### Calculated distance to the site's neighbours and change in volume per atom for point defects in crystals that contain selenium

We calculated distance to the site's neighbours and change in volume per atom for 12 point defects in crystals that contain selenium with r2SCAN+rVV10 in the unnamed plane-wave code, and the results are collected in the table below.

```
crystal     crystal structure                                           defect  mean distance to neighbours (Å)  change in volume (%)
InCuSe2                 I-42d                       Ga-doped, cell of 32 atoms                             2.50                  2.71
Pb4SeS3                  Cmmm  25% Al, +1.5% biaxial strain in the (001) plane                             2.77                 −9.09
NaCrSe2                  R-3m                                         14.3% Mg                             2.69                  0.93
WSeS                    P-6m2                       Bi-doped, cell of 48 atoms                             2.86                  1.18
HfSe2               CdI2 type                                           25% Ru                             2.56                 −5.60
InSe                      R3m                                           25% Pd                             2.70                 −8.90
SrAgBiSe3              P2_1/m                       Hf-doped, cell of 24 atoms                             2.73                 −2.72
Se                     P3_121                                         11.1% Ge                             2.51                 −8.39
Ga3InTeSe3               P3m1                       Si-doped, cell of 32 atoms                             2.39                  0.00
GaTlSeS                 P-6m2                                         12.5% Pb                             2.94                  2.23
ZrHf2Se4S2                 Cm                       Br-doped, cell of 27 atoms                             2.82                  0.50
In2Ni3Se2                R-3m                       Pt-doped, cell of 28 atoms                             2.42                  1.52
```

For distance to the site's neighbours, the range runs from 2.39 Å for Si-doped Ga3InTeSe3 up to 2.94 Å for GaTlSeS with 12.5% Pb. We could not find any clear link between distance to the site's neighbours and change in volume per atom in these results. Crystals that contain sulfur (4 of them) average 2.85 Å in distance to the site's neighbours, compared with 2.56 Å for the remainder. Look at NaCrSe2 with 14.3% Mg and InSe with 25% Pd: with distance to the site's neighbours at 2.69 Å and 2.70 Å they are close, yet the change in volume per atom is 0.93 % for one and −8.90 % for the other.